This screening covers 12 crystals that contain oxygen. For each crystal, the elastic constant C44, transverse speed of sound and elastic constant C11 were computed at the MACE-MPA-0+D3(BJ) level using MACE 0.3.16.

```
crystal	structure	C44 (GPa)	transverse speed of sound (km/s)	C11 (GPa)
Zn3CdO4	R3m	22.9	2.271	170
RbLiNb2O6	R3	11.5	2.324	150
Sr2Ca2As2O	I4/mmm	29.2	2.906	123
PaYO4	I4_1/amd	54.3	3.035	389
NaNbO3	R-3	27.4	3.049	180
Zn2GaIn3O8	R-3m	56.5	3.051	232
HfO2	fluorite	65.5	3.287	600
NaLiTa2O6	R3	78.3	3.336	230
Sr2Ta2O7	Fd-3m	100.5	3.491	236
Ba2YNbO6	P4/mmm	63.8	3.554	233
SiGeO4	F-43m	64.1	4.189	160
Mg4SiGeO8	F-43m	116.1	5.205	287
```

In this table, transverse speed of sound and elastic constant C44 mostly rise together. A few crystals may depart from this. Compare Ba2YNbO6 with HfO2. The transverse speed of sound is 3.554 km/s for Ba2YNbO6 and 3.287 km/s for HfO2. The elastic constant C44, however, is 63.8 GPa for Ba2YNbO6 and 65.5 GPa for HfO2, so that of Ba2YNbO6 is lower.